Computed effective hole mass, density, effective electron mass and volume per atom for crystals that contain oxygen

Here we look at 7 crystals that contain oxygen. For each one, HSE06 calculations in VASP 6.6.1 gave the effective hole mass, density, effective electron mass and volume per atom shown in the table.

```
crystal   structure  hole mass (mₑ)  density (g/cm³)  electron mass (mₑ)  volume per atom (Å³)
ScAlO3          R3c             1.0             4.07               2.512                 9.780
Cs2Pb2O3       R-3m             0.3             6.22               0.352                27.780
Ca2HfO4      I4/mmm             1.3             5.44               0.462                14.064
SrBi2O6       P-31m             4.5             6.94               0.401                15.995
AlCdNO       Pmc2_1             1.0             5.50               0.254                12.782
NaTaO2     P6_3/mmc             0.6             9.04               1.167                10.834
Ca2SiO4      I4/mmm             1.1             3.85               0.597                10.601
```

There is a clear tendency in the table. Crystals whose volume per atom is larger usually have an effective electron mass that is smaller. An exception is SrBi2O6: its volume per atom is larger than that of AlCdNO (15.995 Å³ against 12.782 Å³), yet its effective electron mass is larger (0.401 mₑ against 0.254 mₑ). Among these crystals, ScAlO3 has the smallest volume per atom (9.780 Å³) and Cs2Pb2O3 the largest (27.780 Å³).